For 11 point defects in crystals that contain oxygen, the maximum atomic spin moment and maximum gap near the Fermi level listed here were obtained from calculations with optB86b-vdW, carried out in VASP. These calculations start from structures that had been relaxed with PBEsol.

| crystal | crystal structure | defect | max. spin moment of an atom (μB) | max. gap near the Fermi level (eV) |
|---|---|---|---|---|
| SnPbB2O6 | R-3 | B vacancy, cell of 39 atoms | 0.15 | 3.0 |
| BaNiO3 | P6_3mc | Au-doped, cell of 30 atoms | 0.32 | 1.0 |
| YAl3O6 | R3 | Y vacancy, cell of 39 atoms | 0.40 | 4.9 |
| BaTiO3 | P4mm | Ti vacancy, cell of 39 atoms | 0.46 | 2.2 |
| WO3 | P2_1/c | 4.17% N | 0.46 | 0.7 |
| YNbO4 | C2/c | 6.25% N | 0.47 | 2.5 |
| HfO2 | P4_2/nmc | Hf vacancy, −3% biaxial strain in the (001) plane, cell of 23 atoms | 0.51 | 3.3 |
| SiO2 | P3_121 | N-doped, cell of 27 atoms | 0.54 | 4.1 |
| Au2O3 | Fdd2 | N-doped, cell of 30 atoms | 0.58 | 0.9 |
| ZrTiO4 | Pmc2_1 | Ti vacancy, cell of 23 atoms | 0.82 | 2.3 |
| LaAlO3 | R-3c | W-doped, cell of 40 atoms | 2.18 | 2.5 |

Of the crystals in the table, W-doped LaAlO3 has the largest maximum atomic spin moment, at 2.18 μB, and the B vacancy in SnPbB2O6 the smallest, at 0.15 μB. For the crystals listed, knowledge of the maximum atomic spin moment gives little indication of the maximum gap near the Fermi level.